In this exercise we work with 7 point defects in crystals that contain antimony, whose distance to the site's neighbours, change in volume per atom and maximum atomic spin moment were computed at the PBEsol level in the unnamed code.

| crystal | crystal structure | defect | mean distance to neighbours (Å) | change in volume (%) | max. spin moment of an atom (μB) |
|---|---|---|---|---|---|
| SrCaSb | I4/mmm | Si-doped, cell of 30 atoms | 3.2705 | -1.4 | 0.0 |
| Co3Ag3Sb2 | P4mm | 25% Sn | 2.8900 | -0.5 | 1.6 |
| MnCrSb2 | Pnnm | 25% V | 2.7213 | 1.0 | 3.0 |
| AlIn6Sb4P3 | R3m | Ti-doped, cell of 42 atoms | 2.5240 | -0.8 | 0.6 |
| FeSb3 | Im-3 | Sn-doped, cell of 32 atoms | 2.4744 | 0.2 | 0.9 |
| MnRhSb | half-Heusler | Si-doped, cell of 24 atoms | 2.4451 | -2.3 | 3.7 |
| NbSbO4 | Pna2_1 | 25% Sn | 2.1795 | 0.0 | 0.1 |

The distance to the site's neighbours ranges from 2.1795 Å for NbSbO4 with 25% Sn up to 3.2705 Å for Si-doped SrCaSb. Within this table, distance to the site's neighbours and maximum atomic spin moment show no clear relation.